### Calculated gap between filled and empty levels and maximum atomic spin moment of point defects in crystals that contain oxygen

The table lists gap between filled and empty levels and maximum atomic spin moment for 12 point defects in crystals that contain oxygen, calculated with r2SCAN+rVV10 in the unnamed code. Before these calculations, each structure was relaxed with r2SCAN.

```json
[
  {"crystal": "MnCO3", "crystal structure": "R-3c", "defect": "O interstitial, cell of 41 atoms", "gap between filled and empty levels (eV)": 2.78, "max. spin moment of an atom (μB)": 4.24},
  {"crystal": "CrFeO3", "crystal structure": "R-3", "defect": "Ni-doped, cell of 40 atoms", "gap between filled and empty levels (eV)": 0.00, "max. spin moment of an atom (μB)": 3.77},
  {"crystal": "CaV2O5", "crystal structure": "Pmmn", "defect": "Cr-doped, cell of 32 atoms", "gap between filled and empty levels (eV)": 0.24, "max. spin moment of an atom (μB)": 1.68},
  {"crystal": "ZrO2", "crystal structure": "Pca2_1", "defect": "Zr vacancy, cell of 23 atoms", "gap between filled and empty levels (eV)": 0.20, "max. spin moment of an atom (μB)": 0.88},
  {"crystal": "Ba3Zr2O7", "crystal structure": "I4/mmm", "defect": "Zr vacancy, cell of 23 atoms", "gap between filled and empty levels (eV)": 0.00, "max. spin moment of an atom (μB)": 0.86},
  {"crystal": "CrPb2O5", "crystal structure": "C2/m", "defect": "H interstitial, cell of 33 atoms", "gap between filled and empty levels (eV)": 0.70, "max. spin moment of an atom (μB)": 0.70},
  {"crystal": "MgO", "crystal structure": "wurtzite", "defect": "4.17% N", "gap between filled and empty levels (eV)": 1.45, "max. spin moment of an atom (μB)": 0.62},
  {"crystal": "MgTi2O5", "crystal structure": "Cmcm", "defect": "Ag-doped, cell of 48 atoms", "gap between filled and empty levels (eV)": 0.85, "max. spin moment of an atom (μB)": 0.48},
  {"crystal": "Y2TaNbO8", "crystal structure": "C2", "defect": "P-doped, cell of 24 atoms", "gap between filled and empty levels (eV)": 0.93, "max. spin moment of an atom (μB)": 0.39},
  {"crystal": "Ga4GeO8", "crystal structure": "C2/m", "defect": "Hg-doped, cell of 26 atoms", "gap between filled and empty levels (eV)": 0.18, "max. spin moment of an atom (μB)": 0.27},
  {"crystal": "ZrTiO4", "crystal structure": "C2/m", "defect": "Nb-doped, cell of 36 atoms", "gap between filled and empty levels (eV)": 0.03, "max. spin moment of an atom (μB)": 0.24},
  {"crystal": "CaMoO4", "crystal structure": "I4_1/a", "defect": "Na-doped, cell of 48 atoms", "gap between filled and empty levels (eV)": 0.00, "max. spin moment of an atom (μB)": 0.06}
]
```

Sorting by the gap between filled and empty levels leaves the maximum atomic spin moment without a clear pattern. The maximum atomic spin moment is largest for the O interstitial in MnCO3, at 4.24 μB, and smallest for Na-doped CaMoO4, at 0.06 μB.